This section reports minimum direct gap and electron affinity of 9 films with (100) faces, computed with LDA in CP2K 2026.2. Geometry relaxation had been carried out with PBE and was not repeated here.

```
crystal	crystal structure	film	minimum direct gap (eV)	electron affinity (eV)
Si4Ge(100)	C2/m	5.6 Å, H-capped	1.841	3.33
YZnAsO(100)	P4/nmm	4.0 Å	0.941	3.52
ZnHg4Te5(100)	I-4m2	7.0 Å	0.886	4.28
AlGa2P3(100)	Imm2	11.7 Å	1.446	4.43
ZrTiO4(100)	I-4m2	5.9 Å	2.636	4.57
Sc2GeTe3Se(100)	Imm2	14.5 Å	0.632	4.58
Al3Ga2InSb6(100)	C2	6.7 Å	0.403	4.73
GaInAsP(100)	Pmn2_1	6.2 Å	0.563	4.76
GeSnO4(100)	P-42_1m	4.7 Å	2.011	6.21
```

No clear dependence of the electron affinity on the minimum direct gap can be read from the table.